**Drude plasma energy, elastic constant C44 and product of resistivity and mean free path of crystals with the fcc structure**

Drude plasma energy, elastic constant C44 and product of resistivity and mean free path of 7 crystals with the fcc structure, from PBEsol calculations in GPAW.

| crystal | Drude plasma energy (eV) | C44 (GPa) | resistivity × mean free path (×10⁻¹⁶ Ω m²) |
|---|---|---|---|
| Ca | 4.164 | 14 | 11.9 |
| Y | 4.402 | 35 | 10.2 |
| Rh | 10.122 | 207 | 3.2 |
| K | 4.264 | 3 | 21.5 |
| Ba | 2.915 | 11 | 20.2 |
| Li | 6.626 | 11 | 9.4 |
| Hf | 6.534 | 67 | 6.0 |

- Where elastic constant C44 is higher, product of resistivity and mean free path is mostly smaller.
- Ca and Li go against this. Ca has the higher elastic constant C44 (14 GPa against 11 GPa) but a larger product of resistivity and mean free path (11.9 ×10⁻¹⁶ Ω m² against 9.4 ×10⁻¹⁶ Ω m²).
- Of all entries, Rh has the highest elastic constant C44 and K the lowest elastic constant C44, with 207 GPa and 3 GPa.